The following table gives maximum shift of a host atom and outward shift of the neighbours for 12 point defects in crystals that contain sulfur. The values were obtained from Stillinger-Weber calculations performed with LAMMPS.

| crystal | crystal structure | defect | max. shift of a host atom (Å) | mean outward shift of neighbours (Å) |
|---|---|---|---|---|
| Cd4SeS3 | P3m1 | Cd vacancy (site 3 of 4), cell of 31 atoms | 0.0 | 0.01 |
| Cd3SeS2 | P3m1 | Se vacancy, cell of 23 atoms | 0.1 | −0.04 |
| Cd3HgS4 | P3m1 | Hg-on-Cd antisite (site 3 of 3), cell of 32 atoms | 0.0 | 0.01 |
| ZnCdSeS | Pmm2 | Se-on-S antisite, +0.75% biaxial strain in the (100) plane, cell of 32 atoms | 0.1 | 0.07 |
| ZnCd3S4 | P-42m | S vacancy, −0.5% biaxial strain in the (001) plane, cell of 31 atoms | 0.1 | −0.02 |
| ZnHgS2 | P3m1 | Hg-on-Zn antisite, cell of 36 atoms | 0.2 | 0.14 |
| Mo3Se2S4 | – | S-on-Se antisite, sheet, cell of 36 atoms | 0.0 | −0.02 |
| Zn3Cd4SeS6 | R3m | S vacancy (site 5 of 6), cell of 41 atoms | 0.1 | 0.07 |
| Zn2Hg2SeS3 | P3m1 | Zn vacancy (site 2 of 2), cell of 31 atoms | 1.0 | −0.22 |
| CdZnS2 | P3m1 | Zn vacancy, cell of 35 atoms | 0.7 | −0.19 |
| ZnCd3SeS3 | R3m | Cd-on-Zn antisite, cell of 32 atoms | 0.1 | 0.11 |
| Zn2CdSeS2 | Imm2 | Cd-on-Zn antisite (next to 4 S), cell of 30 atoms | 0.1 | 0.12 |

In terms of outward shift of the neighbours, the Hg-on-Zn antisite in ZnHgS2 (0.14 Å) and the Zn vacancy in Zn2Hg2SeS3 (−0.22 Å) mark the two ends of the range. For these crystals, maximum shift of a host atom and outward shift of the neighbours vary largely independently of one another.